### Formation energy, density of states near the Fermi level, mean nearest-neighbour distance and density across a set of crystals that contain copper

This table covers 6 crystals that contain copper. For each crystal it gives formation energy, density of states near the Fermi level, mean nearest-neighbour distance and density. The values come from PBEsol+D3 calculations run in GPAW 26.7.0.

```json
[
  {"crystal": "CuSe (P4_2/mmc)", "formation energy (eV/atom)": -0.008, "DOS within 0.2 eV of the Fermi level (states/eV per atom)": 0.32, "mean nearest-neighbour distance (Å)": 2.3685, "density (g/cm³)": 5.967},
  {"crystal": "KCuP (P6_3/mmc)", "formation energy (eV/atom)": -0.217, "DOS within 0.2 eV of the Fermi level (states/eV per atom)": 0.63, "mean nearest-neighbour distance (Å)": 2.6081, "density (g/cm³)": 3.395},
  {"crystal": "CaCuAs (P6_3/mmc)", "formation energy (eV/atom)": -0.827, "DOS within 0.2 eV of the Fermi level (states/eV per atom)": 0.13, "mean nearest-neighbour distance (Å)": 2.6012, "density (g/cm³)": 5.282},
  {"crystal": "CaCuP (P6_3/mmc)", "formation energy (eV/atom)": -0.905, "DOS within 0.2 eV of the Fermi level (states/eV per atom)": 0.15, "mean nearest-neighbour distance (Å)": 2.5205, "density (g/cm³)": 4.297},
  {"crystal": "CuO (P4_2/mmc)", "formation energy (eV/atom)": -0.543, "DOS within 0.2 eV of the Fermi level (states/eV per atom)": 0.55, "mean nearest-neighbour distance (Å)": 1.9303, "density (g/cm³)": 6.204},
  {"crystal": "CuS (P4_2/mmc)", "formation energy (eV/atom)": -0.180, "DOS within 0.2 eV of the Fermi level (states/eV per atom)": 0.37, "mean nearest-neighbour distance (Å)": 2.2527, "density (g/cm³)": 4.657}
]
```

The data show an inverse tendency. A higher density generally comes with a smaller mean nearest-neighbour distance. CuSe and CuS are an example of an exception. Although the density of CuSe is higher, at 5.967 g/cm³ against 4.657 g/cm³, its mean nearest-neighbour distance is larger, at 2.3685 Å against 2.2527 Å. The series CuO 1.9303 Å, CuS 2.2527 Å, CuSe 2.3685 Å replaces one element by the next one down its group. Each step raises the mean nearest-neighbour distance.